I calculated the density and volume per atom for 9 crystals of space group P-6m2 that contain vanadium with PET-OMAD-S, using UPET, and list the results below. I did not calculate the mean atomic mass. It follows from the chemical formula.

```
crystal,density (g/cm³),mean atomic mass (u),volume per atom (Å³)
Nb3VN4,7.90,48.2,10.1
Nb2VN3,7.75,46.5,10.0
Hf7V,13.05,162.5,20.7
V6SiGe,6.52,50.8,12.9
HfVN2,10.87,64.4,9.8
VWN2,11.76,65.7,9.3
V4AsPC2,6.21,41.7,11.2
VW3N4,14.09,82.3,9.7
Nb5VN6,8.20,50.0,10.1
```

VW3N4 has the highest density in the table, at 14.09 g/cm³, and V4AsPC2 the lowest, at 6.21 g/cm³. Where the density is higher, the mean atomic mass tends to be higher too. Nb3VN4 goes against this. Its density is higher than that of V6SiGe (7.90 g/cm³ against 6.52 g/cm³), yet its mean atomic mass is lower (48.2 u against 50.8 u). Density depends only on the mean atomic mass and the volume per atom. V6SiGe has the heavier atoms, but each takes up 12.9 Å³ against 10.1 Å³ in Nb3VN4, and that is enough to make V6SiGe the less dense crystal. The 3 crystals that contain niobium have a mean density of 7.95 g/cm³, against 10.42 g/cm³ for the others.